The densities of states near the Fermi level of 6 crystals that contain zirconium were obtained from PW91 calculations performed with Quantum ESPRESSO 7.5 and are collected in the table. The calculations were based on structures relaxed in advance with r2SCAN. The mean atomic mass was determined from the formula of each crystal, not from the calculations.

| crystal | structure | mean atomic mass (u) | DOS within 0.2 eV of the Fermi level (states/eV per atom) |
|---|---|---|---|
| ZrHfCN | Cm | 73.93 | 0.240 |
| ZrAl3 | I4/mmm | 43.04 | 0.267 |
| ZrTaC2 | P4/mmm | 74.05 | 0.288 |
| ZrHfNb2N4 | Pmm2 | 63.94 | 0.439 |
| ZrTaGe2 | P4/mmm | 104.36 | 0.530 |
| ZrWN | P4/nmm | 96.36 | 0.930 |

A tendency is observed for the density of states near the Fermi level to be higher where the mean atomic mass is higher. ZrHfCN goes against this: its mean atomic mass is higher than that of ZrAl3 (73.93 u against 43.04 u), yet its density of states near the Fermi level is lower (0.240 states/eV per atom against 0.267 states/eV per atom). The highest density of states near the Fermi level in the table is found for ZrWN (0.930 states/eV per atom), and the lowest for ZrHfCN (0.240 states/eV per atom).